**How sulfur vacancies compare in outward shift of the neighbours and maximum shift of a host atom**

Each of the 6 sulfur vacancies in this table has its outward shift of the neighbours and maximum shift of a host atom from a PET-MAD-S 1.6 calculation run in UPET 0.3.1.

| crystal | crystal structure | defect | mean outward shift of neighbours (Å) | max. shift of a host atom (Å) |
|---|---|---|---|---|
| Ge4Te3S | Cm | S vacancy, cell of 31 atoms | -0.7 | 2.368 |
| SiS2 | I-42d | S vacancy, cell of 23 atoms | -0.3 | 0.523 |
| TaPbS2 | P6_3/mmc | S vacancy, cell of 31 atoms | 0.0 | 1.919 |
| ZrSn3S8 | R-3m | S vacancy (next to 3 Sn), cell of 23 atoms | 0.1 | 0.461 |
| BaHfS3 | cubic perovskite | S vacancy, cell of 39 atoms | 0.1 | 0.231 |
| NbSF2 | P4/mmm | S vacancy, cell of 31 atoms | 0.1 | 0.149 |

No other crystal in the table reaches the maximum shift of a host atom of the S vacancy in Ge4Te3S, 2.368 Å, and none falls below that of the S vacancy in NbSF2, 0.149 Å. As a rule, though not without exceptions, the maximum shift of a host atom is smaller where the outward shift of the neighbours is larger. The rule does not hold for every pair. The S vacancy in TaPbS2 has a larger outward shift of the neighbours than the S vacancy in SiS2 (0.0 Å against -0.3 Å), yet a larger maximum shift of a host atom (1.919 Å against 0.523 Å).